### Films that contain oxygen and their surface energy and band gap

In this section I turn to 15 films that contain oxygen. Their surface energy and band gap, as listed below, come from calculations with PBE that I carried out in CP2K 2026.2.

| crystal | crystal structure | film | surface energy (J/m²) | band gap (eV) |
|---|---|---|---|---|
| CO2(0001) | P3_121 | 4.6 Å | -1.102 | 5.42 |
| Li2TaNbO6(010) | Amm2 | 10.0 Å | 0.222 | 2.93 |
| ZrWN2O2(010) | Pc | 15.3 Å | 0.265 | 1.71 |
| SnO2(110) | I-42d | 6.2 Å | 0.540 | 1.59 |
| Ba2TaBiO6(010) | C2/m | 6.1 Å | 0.549 | 2.83 |
| KNa2AuO2(001) | Pnnm | 7.9 Å | 0.577 | 1.12 |
| SrMoGeO6(11-20) | P312 | 7.7 Å | 0.725 | 1.34 |
| YCuO2(11-20) | R-3m | 7.0 Å | 0.905 | 2.19 |
| LaYO3(11-20) | P3m1 | 3.8 Å | 0.925 | 2.91 |
| GeSnO4(100) | Cmmm | 13.1 Å | 0.949 | 0.49 |
| CuScO2(11-20) | P6_3/mmc | 8.1 Å | 1.006 | 2.09 |
| NbRuO4(100) | Cmmm | 9.7 Å | 1.058 | 0.00 |
| LiNiO2(001) | I4_1/amd | 8.3 Å | 1.321 | 0.00 |
| NaInO2(10-10) | R-3m | 3.8 Å | 1.793 | 0.00 |
| ZrHf2TiO8(010) | Cmm2 | 3.4 Å | 1.929 | 0.00 |

I find that band gap and surface energy tend to move in opposite directions: where the band gap is larger, the surface energy is usually lower. Consider LaYO3(11-20) and SnO2(110). The band gap is 2.91 eV for LaYO3(11-20) and 1.59 eV for SnO2(110), so LaYO3(11-20) has the larger band gap. Its surface energy, however, is higher: 0.925 J/m², as against 0.540 J/m².